## Net spin moment per atom, band gap and formation energy of crystals that contain oxygen

Below are the net spin moment per atom, band gap and formation energy of 11 crystals that contain oxygen. Each value comes from a PBEsol calculation carried out in Quantum ESPRESSO.

| crystal | structure | net moment per atom (μB) | band gap (eV) | formation energy (eV/atom) |
|---|---|---|---|---|
| Sr2TiVO6 | P4/mmm | 0.1 | 0.000 | -3.07 |
| Ca6Ti2ZnCoO12 | R32 | 0.1 | 0.000 | -2.75 |
| Ba2CuB6O12 | R-3 | 0.0 | 0.000 | -2.45 |
| Nb2VWO8 | Pm | 0.1 | 0.000 | -2.41 |
| BaYCrCuO5 | P4mm | 0.3 | 0.000 | -2.36 |
| BaSrMn2O6 | P-6m2 | 0.6 | 0.000 | -2.33 |
| SrMn2O3 | Cmmm | 1.1 | 0.000 | -1.86 |
| MoO2 | fluorite | 0.7 | 0.214 | -1.75 |
| NaMo2O4 | spinel | 0.4 | 0.000 | -1.62 |
| CaRu2PbO6 | I-42m | 0.3 | 0.000 | -1.45 |
| Mn2NiO3 | P-3m1 | 1.7 | 0.000 | -0.98 |

On the whole, the net spin moment per atom is larger where the formation energy is higher, although the rule is not strict. CaRu2PbO6 and SrMn2O3 provide a counterexample. The formation energy of CaRu2PbO6 is higher (-1.45 eV/atom against -1.86 eV/atom), but the net spin moment per atom of CaRu2PbO6 is smaller (0.3 μB against 1.1 μB). The highest formation energy belongs to Mn2NiO3 (-0.98 eV/atom) and the lowest to Sr2TiVO6 (-3.07 eV/atom). Compared with measurement, PBEsol usually underestimates band gaps. It should be kept in mind that such calculations do not establish that all of these crystals can be prepared, since some of them exist only on paper.